Elemental crystals: calculated density of states near the Fermi level, Fermi velocity and mean nearest-neighbour distance

The density of states near the Fermi level, Fermi velocity and mean nearest-neighbour distance of 12 elemental crystals were determined by r2SCAN calculations in the unnamed plane-wave code and are presented below.

```
crystal	DOS within 0.2 eV of the Fermi level (states/eV per atom)	mean Fermi velocity (×10⁵ m/s)	mean nearest-neighbour distance (Å)
Nb (bcc)	1.5	5.8	2.860
Co (fcc)	0.6	5.5	2.485
Al (fcc)	0.4	15.4	2.824
Ir (fcc)	0.9	8.2	2.718
Pt (R-3m)	1.7	3.8	2.748
In (I4/mmm)	0.4	16.8	3.214
Sn (hcp)	0.5	13.4	3.346
Ag (fcc)	0.3	14.7	2.901
Ru (hcp)	0.8	6.7	2.640
Al (hcp)	0.4	15.3	2.825
Ir (P4_2/mnm)	1.0	3.8	2.655
Ta (bcc)	1.3	6.1	2.862
```

The data indicate an inverse tendency: where the density of states near the Fermi level is higher, the Fermi velocity is mostly lower. This tendency is not without exceptions. Although Nb has the higher density of states near the Fermi level (1.5 states/eV per atom against 1.0 states/eV per atom for Ir (P4_2/mnm)), its Fermi velocity of 5.8 ×10⁵ m/s is higher than that of Ir (P4_2/mnm), 3.8 ×10⁵ m/s. A comparable exception arises for Al (fcc) and Ag. The higher density of states near the Fermi level belongs to Al (fcc) (0.4 states/eV per atom, compared with 0.3 states/eV per atom for Ag), but the Fermi velocity of Al (fcc), 15.4 ×10⁵ m/s, is higher than that of Ag, 14.7 ×10⁵ m/s.